## Computed density of states near the Fermi level, Fermi velocity and degree of spin polarisation near the Fermi level of selected elemental crystals

This table holds calculated density of states near the Fermi level, Fermi velocity and degree of spin polarisation near the Fermi level for 6 elemental crystals. The calculations used r2SCAN as implemented in GPAW. Before these calculations, each structure was relaxed with PBE.

| crystal | structure | DOS within 0.2 eV of the Fermi level (states/eV per atom) | mean Fermi velocity (×10⁵ m/s) | degree of spin polarisation (%) |
|---|---|---|---|---|
| Mn | bcc | 1.88 | 2.4 | 78.6 |
| Ni | fcc | 1.26 | 3.5 | 77.2 |
| Co | bcc | 0.95 | 4.9 | 71.9 |
| Fe | fcc | 0.74 | 4.4 | 65.2 |
| Fe | bcc | 0.70 | 4.6 | 65.0 |
| Co | fcc | 0.67 | 5.4 | 61.2 |

Co (fcc) sits at the bottom in degree of spin polarisation near the Fermi level with 61.2 %. Mn sits at the top with 78.6 %. The two orders, by the degree of spin polarisation near the Fermi level and by the density of states near the Fermi level, are identical.